I have now computed Young's modulus and volume per atom for 11 crystals of space group Cm with r2SCAN, running the unnamed code, and the results are collected in the following table.

| crystal | Young's modulus (GPa) | volume per atom (Å³) |
|---|---|---|
| AlGaInSb3 | 74 | 31.0 |
| In3Ag3Te5Se | 55 | 26.5 |
| AlGaInAs3 | 99 | 24.5 |
| SiGe6Sn4C | 107 | 24.0 |
| AlGaIn2AsP3 | 104 | 23.5 |
| AlGaInP3 | 117 | 22.0 |
| Si9Ge2Sn | 149 | 21.6 |
| GaCdCuS3 | 73 | 20.7 |
| Si10GeC | 177 | 18.6 |
| FeCoNi4Pt3 | 245 | 12.5 |
| AlGaInN3 | 242 | 12.3 |

- On the whole, a lower Young's modulus is mostly found in the crystals whose volume per atom is larger.
- The trend fails for SiGe6Sn4C and GaCdCuS3. SiGe6Sn4C leads in volume per atom, 24.0 Å³ to 20.7 Å³, and yet its Young's modulus of 107 GPa is higher than the 73 GPa of GaCdCuS3.
- In the series AlGaInN3 242 GPa, AlGaInP3 117 GPa, AlGaInAs3 99 GPa, AlGaInSb3 74 GPa, only one element changes, moving down a group, and the Young's modulus falls at each step.
- I find the highest Young's modulus for FeCoNi4Pt3, at 245 GPa, and the lowest Young's modulus for In3Ag3Te5Se, at 55 GPa.